### Table: density, formation energy and density of states near the Fermi level of crystals of space group P3m1

For 11 crystals of space group P3m1, the density, formation energy and density of states near the Fermi level were calculated with PBE using Quantum ESPRESSO 7.5. The results are tabulated below. Mean atomic mass was not a result of the runs. It was worked out from each formula.

| crystal | mean atomic mass (u) | density (g/cm³) | formation energy (eV/atom) | DOS within 0.2 eV of the Fermi level (states/eV per atom) |
|---|---|---|---|---|
| FeCoPt | 103 | 13.0 | -0.0175 | 1.168 |
| TaNbCN | 75 | 11.1 | -0.7322 | 0.523 |
| TiTaNbN3 | 61 | 9.7 | -1.2180 | 0.436 |
| HfCuN2 | 68 | 9.4 | -0.5999 | 0.882 |
| VWCO | 66 | 9.3 | -0.5073 | 0.893 |
| In2Ni2Bi | 111 | 9.2 | -0.0187 | 0.551 |
| CoCu2AuSn4 | 107 | 9.1 | -0.0566 | 0.438 |
| VMoAs2 | 74 | 7.8 | -0.3362 | 0.662 |
| Mn2Hg2Te3Se | 122 | 7.0 | -0.1994 | 0.379 |
| InAuSe2 | 117 | 6.6 | -0.2681 | 0.188 |
| CoNiRuSi6 | 43 | 5.2 | -0.3656 | 0.371 |

The highest density in the table was found for FeCoPt, at 13.0 g/cm³. The lowest density was that of CoNiRuSi6, at 5.2 g/cm³. A higher density of states near the Fermi level tended to go with a higher density in this table. Against this tendency, the density of VMoAs2 (7.8 g/cm³) was lower than that of TiTaNbN3 (9.7 g/cm³), even though VMoAs2 had the higher density of states near the Fermi level (0.662 states/eV per atom against 0.436 states/eV per atom).